### Crystals of space group P2/c: band gaps

For 6 crystals of space group P2/c, the band gaps were calculated with PBE0 using VASP, and the results are given below. Before these calculations, all structures had been relaxed with PBE. The column of mean atomic mass is derived from the formula alone and involves no calculation.

\begin{tabular}{lrr}
\hline
crystal & band gap (eV) & mean atomic mass (u) \\
\hline
SrMgZnN2 & 2.8 & 41 \\
YTaO4 & 6.4 & 56 \\
HfTiO4 & 5.1 & 48 \\
ZrTiO4 & 5.0 & 34 \\
CaMgZnN2 & 3.1 & 32 \\
HfGeO4 & 5.9 & 53 \\
\hline
\end{tabular}

Of all entries, YTaO4 has the largest band gap (6.4 eV) and SrMgZnN2 the smallest (2.8 eV). Across the table, the band gap tends to be larger in crystals whose mean atomic mass is higher. The tendency does not hold for SrMgZnN2 and ZrTiO4. Although the mean atomic mass of SrMgZnN2, 41 u, is higher than that of ZrTiO4, 34 u, its band gap of 2.8 eV is smaller than the 5.0 eV of ZrTiO4.